Results for crystals of space group Pmmm: density of states near the Fermi level and Fermi velocity

Here you find 12 crystals of space group Pmmm. For each of them, the density of states near the Fermi level and Fermi velocity were calculated with PBE in Elk 10.4.9, and the table shows the results.

| crystal | DOS within 0.2 eV of the Fermi level (states/eV per atom) | mean Fermi velocity (×10⁵ m/s) |
|---|---|---|
| HfVSi2 | 0.7 | 3.93 |
| TiAlCoIr | 0.5 | 3.68 |
| TiAlCoPt | 0.7 | 3.14 |
| Zn2NiPd | 0.3 | 7.87 |
| Cu3Ru | 0.7 | 4.03 |
| NbVSi2 | 0.6 | 4.90 |
| TiAlCoNi | 0.8 | 3.12 |
| TiAlCoCu | 0.8 | 3.21 |
| ZrVSi2 | 0.8 | 3.77 |
| VCoSi2 | 0.9 | 2.09 |
| Ti2CdPb | 0.9 | 3.02 |
| Cu3Pt | 0.4 | 6.83 |

With 7.87 ×10⁵ m/s, the Fermi velocity of Zn2NiPd is the highest in this table. The Fermi velocity of VCoSi2, 2.09 ×10⁵ m/s, is the lowest. Crystals with a higher Fermi velocity tend to have a lower density of states near the Fermi level. Cu3Ru and TiAlCoIr go against this tendency. The Fermi velocity is 4.03 ×10⁵ m/s for Cu3Ru and 3.68 ×10⁵ m/s for TiAlCoIr, so it is higher for Cu3Ru, but the density of states near the Fermi level of Cu3Ru is higher: 0.7 states/eV per atom compared with 0.5 states/eV per atom. On average, the Fermi velocity is 3.05 ×10⁵ m/s for the 5 crystals that contain cobalt. For the remaining crystals it is 4.91 ×10⁵ m/s.